Here we give the work function and density of states near the Fermi level for 8 films that contain titanium. These are calculated values, obtained with rev-vdW-DF2 in VASP 6.6.1. All calculations start from structures previously relaxed with PBEsol.

| crystal | crystal structure | film | work function (eV) | DOS within 0.2 eV of the Fermi level (states/eV per atom) |
|---|---|---|---|---|
| TiSe(10-10) | NiAs type | 11.6 Å | 4.15 | 0.94 |
| TiNbSi2(010) | Immm | 6.7 Å | 4.09 | 0.77 |
| TiSi(001) | Pnma | 7.4 Å | 4.29 | 1.06 |
| TiRh2W(110) | P4/mmm | 5.9 Å | 4.62 | 0.97 |
| TiGe2(100) | Fddd | 3.7 Å | 4.23 | 0.69 |
| HfTiC2(110) | P4/mmm | 11.2 Å | 4.49 | 0.19 |
| TiTaC2(11-20) | R-3m | 9.3 Å | 4.29 | 0.38 |
| TiN(110) | rock salt | 6.0 Å | 3.57 | 0.54 |

HfTiC2(110) and TiSi(001) mark the lower and upper limits of the density of states near the Fermi level, with 0.19 states/eV per atom and 1.06 states/eV per atom respectively. The density of states near the Fermi level and the work function appear to vary independently here.